Calculated values of lattice parameter a and elastic constant C44 for crystals with the zinc-blende structure

The lattice parameter a and elastic constant C44 of 9 crystals with the zinc-blende structure were computed at the PET-OMat-S+D3(BJ) level with UPET. The table below gives the results.

| crystal | a (Å) | C44 (GPa) |
|---|---|---|
| HgTe | 6.5531 | 24 |
| CdS | 5.8631 | 25 |
| MgS | 5.6251 | 28 |
| InAs | 6.1165 | 35 |
| ZnSe | 5.6610 | 38 |
| ZnS | 5.3794 | 47 |
| ZrC | 5.0534 | 56 |
| ZnO | 4.5948 | 61 |
| SnC | 5.0431 | 117 |

The lattice parameter a mostly fell as the elastic constant C44 rose across the table. Against this, InAs had a higher elastic constant C44 than CdS (35 GPa and 25 GPa), while its lattice parameter a was larger (6.1165 Å and 5.8631 Å). The series ZnO 61 GPa, ZnS 47 GPa, ZnSe 38 GPa differed in one element only, taken down a group, and the elastic constant C44 dropped at each step.